Calculated shear modulus, minimum optical phonon frequency, Grüneisen parameter and basal-plane thermal expansion coefficient at 300 K for crystals that contain nitrogen

Each row is one of 13 crystals that contain nitrogen. The columns hold the shear modulus, minimum optical phonon frequency, Grüneisen parameter and basal-plane thermal expansion coefficient at 300 K. We calculated them in UPET with PET-OMAD-S.

| crystal | shear modulus (GPa) | min. optical phonon at Γ (cm⁻¹) | Grüneisen parameter at 300 K | basal-plane thermal expansion coefficient at 300 K (×10⁻⁶/K) |
|---|---|---|---|---|
| TaN (WC type) | 199 | 496.2 | 1.706 | 5.96 |
| TaV2N3 (R32) | 223 | 283.5 | 1.560 | 5.04 |
| AlB2N3 (P3m1) | 194 | 232.4 | 0.900 | 3.50 |
| GaAlN2 (P3m1) | 106 | 173.7 | 0.722 | 2.53 |
| YSc2N3 (P-3m1) | 146 | 151.9 | 1.860 | 10.57 |
| ScAlGaN3 (P3m1) | 141 | 140.6 | 1.877 | 9.09 |
| NaSbN2 (R-3m) | 72 | 135.7 | 1.211 | 8.98 |
| LiNO3 (R-3c) | 32 | 132.8 | 1.676 | 31.59 |
| Sr2NCl (R-3m) | 31 | 107.1 | 1.558 | 13.43 |
| Sc3AlN4 (I4/mmm) | 163 | 103.2 | 2.670 | 15.21 |
| ScAlIn2N4 (R-3m) | 108 | 95.3 | 2.028 | 10.13 |
| Ga2InN3 (P3m1) | 75 | 81.6 | 0.837 | 5.17 |
| Ga3P2N (P3m1) | 49 | 67.1 | 0.952 | 8.74 |

In most cases a larger Grüneisen parameter goes with a larger basal-plane thermal expansion coefficient at 300 K. Take ScAlIn2N4 and LiNO3. The Grüneisen parameter of ScAlIn2N4 is larger, 2.028 against 1.676. But its basal-plane thermal expansion coefficient at 300 K is smaller, 10.13 ×10⁻⁶/K against 31.59 ×10⁻⁶/K. Compare TaN with LiNO3. The Grüneisen parameter is almost equal (1.706 and 1.676). The basal-plane thermal expansion coefficient at 300 K is not: 5.96 ×10⁻⁶/K for TaN, 31.59 ×10⁻⁶/K for LiNO3.